Crystals of space group I-4: band gap and density

The table below gives the band gap and density of 9 crystals of space group I-4, as calculated with PBEsol in VASP.

```
crystal	band gap (eV)	density (g/cm³)
InAu2BSe4	0.000	7.667
ZnSnPbSe4	0.508	5.522
Ca2WTeO8	2.765	5.583
AlBiO4	1.676	4.257
TlAgSn2P4	0.000	5.607
Zr2GeSnO8	3.468	6.356
CdCuAgSnSe4	0.000	5.824
ZnCu2SiTe4	0.432	5.830
AlIn2BN4	1.428	6.042
```

A similar density, 5.583 g/cm³ for Ca2WTeO8 and 5.607 g/cm³ for TlAgSn2P4, is accompanied here by a distinct difference in band gap, 2.765 eV as compared with 0.000 eV. Within this set of crystals, the band gap shows no evident dependence on the density. Of the crystals listed, 3 contain oxygen. Their mean band gap is 2.636 eV, compared with 0.395 eV for the others. As a rule, PBEsol yields band gaps that are smaller than the measured ones.